## Overview of crystals of space group I-4m2 with calculated effective electron mass, Young's modulus and formation energy

This table gives calculated values, not measured ones: the effective electron mass, Young's modulus and formation energy of 11 crystals of space group I-4m2, obtained with PBEsol in VASP.

| crystal | electron mass (mₑ) | Young's modulus (GPa) | formation energy (eV/atom) |
|---|---|---|---|
| Si2SnC3 | 0.295 | 333.62 | 0.164 |
| YSc2InN4 | 0.276 | 311.45 | -1.420 |
| ScTaSi2O8 | 1.652 | 287.26 | -3.063 |
| YScIn2N4 | 0.192 | 256.72 | -0.876 |
| Li2ScInO4 | 0.423 | 158.05 | -2.431 |
| Lu2VAsO8 | 2.131 | 156.07 | -2.743 |
| Al3Ga2As4P | 0.137 | 106.29 | -0.405 |
| BeCd2Se3 | 0.110 | 55.94 | -0.572 |
| Be2Cd3TeS4 | 0.164 | 50.72 | -0.612 |
| Mg3SeS2 | 0.231 | 46.43 | -1.341 |
| CsGaF4 | 0.592 | 19.50 | -2.685 |

Of all entries, Si2SnC3 reaches the highest Young's modulus (333.62 GPa), while CsGaF4 shows the lowest (19.50 GPa). We find no clear link between the effective electron mass and the Young's modulus in this set.